A computational survey of net spin moments per atom in crystals of space group P4/mmm

The table lists the net spin moments per atom of 13 crystals of space group P4/mmm, calculated at the r2SCAN level with VASP 6.6.1. The mean atomic mass listed in the table is derived from the composition rather than from the calculations.

\begin{tabular}{lrr}
\hline
crystal & net moment per atom (μB) & mean atomic mass (u) \\
\hline
Fe6NiPt & 2.32 & 73.6 \\
CoRh & 1.53 & 80.9 \\
CoIr & 1.40 & 125.6 \\
MnZn2 & 1.14 & 61.9 \\
Ti2Al5Co & 0.19 & 36.2 \\
HfGa3Ni12 & 0.16 & 68.2 \\
Ga2CoNi & 0.15 & 64.3 \\
CsLiCoF4 & 0.00 & 39.3 \\
RbCoF3 & 0.00 & 40.3 \\
NaFeBr4 & 0.00 & 66.4 \\
KFeBr4 & 0.00 & 69.1 \\
RbFeBr4 & 0.00 & 76.8 \\
CsFeBr4 & 0.00 & 84.7 \\
\hline
\end{tabular}

Separating the 4 crystals that contain bromine from the rest gives mean net spin moment per atom values of 0.00 μB and 0.77 μB, respectively. No consistent trend connects the mean atomic mass with the net spin moment per atom in the present data.